### Computed densities of states near the Fermi level across crystals of space group P-3m1

For 9 crystals of space group P-3m1, the table gives densities of states near the Fermi level. The values come from optB88-vdW calculations that I run in CP2K 2026.2. The structures come from an earlier relaxation with r2SCAN, not with the method used here. No calculation goes into the mean atomic mass. The formula fixes it.

| crystal | mean atomic mass (u) | DOS within 0.2 eV of the Fermi level (states/eV per atom) |
|---|---|---|
| SrCu2As2 | 72.91 | 0.670 |
| IrRu | 146.64 | 0.886 |
| HfMo3N4 | 65.30 | 0.373 |
| RuMo | 98.51 | 1.048 |
| HfMoN2 | 75.61 | 0.317 |
| BaGa2H2 | 55.76 | 0.057 |
| SrGa2H2 | 45.82 | 0.049 |
| Ti3SbO2 | 49.56 | 0.858 |
| RhRu | 101.99 | 1.179 |

The mean atomic mass and the density of states near the Fermi level mostly go together. A higher mean atomic mass usually comes with a higher density of states near the Fermi level. Against this tendency, HfMoN2 has a higher mean atomic mass than Ti3SbO2 (75.61 u against 49.56 u) and yet a lower density of states near the Fermi level (0.317 states/eV per atom against 0.858 states/eV per atom). The mean density of states near the Fermi level is 1.038 states/eV per atom among the crystals that contain ruthenium (there are 3) and 0.387 states/eV per atom among the others. RhRu has the highest density of states near the Fermi level in the table, 1.179 states/eV per atom, and SrGa2H2 the lowest, 0.049 states/eV per atom.